### Mean nearest-neighbour distance, formation energy and minimum optical phonon frequency across crystals that contain oxygen

We worked through 8 crystals that contain oxygen in MACE, computing the mean nearest-neighbour distance, formation energy and minimum optical phonon frequency of each with MACE-MPA-0, and the results went into the table below.

| crystal | mean nearest-neighbour distance (Å) | formation energy (eV/atom) | min. optical phonon at Γ (cm⁻¹) |
|---|---|---|---|
| Sr2NbPbO6 (I4/m) | 2.169 | -2.495 | -122 |
| Ba3Ti2SnO9 (Amm2) | 2.152 | -2.916 | -250 |
| Mg2GeSe2O2 (Cm) | 2.019 | -1.471 | 20 |
| BaRu2PbO6 (Imm2) | 2.142 | -1.463 | 17 |
| BaTiPbO4 (I4mm) | 2.167 | -2.587 | -112 |
| ZrHfTaO6 (P3m1) | 2.172 | -3.245 | 72 |
| NaAuO2 (P-3m1) | 2.322 | -0.544 | -274 |
| SnSiO4 (F-43m) | 1.671 | -2.126 | -132 |

- Looking down the mean nearest-neighbour distance column, NaAuO2 came out on top with 2.322 Å, while SnSiO4 was at the other end with 1.671 Å.
- Put side by side, mean nearest-neighbour distance and minimum optical phonon frequency showed no clear relation for these crystals.
- For Ba3Ti2SnO9 and ZrHfTaO6 the mean nearest-neighbour distance was practically the same (2.152 Å and 2.172 Å), while the minimum optical phonon frequency was not, with -250 cm⁻¹ for Ba3Ti2SnO9 and 72 cm⁻¹ for ZrHfTaO6.

In the table we put up, a negative frequency stood for an imaginary one, and that meant the structure was not stable in this form.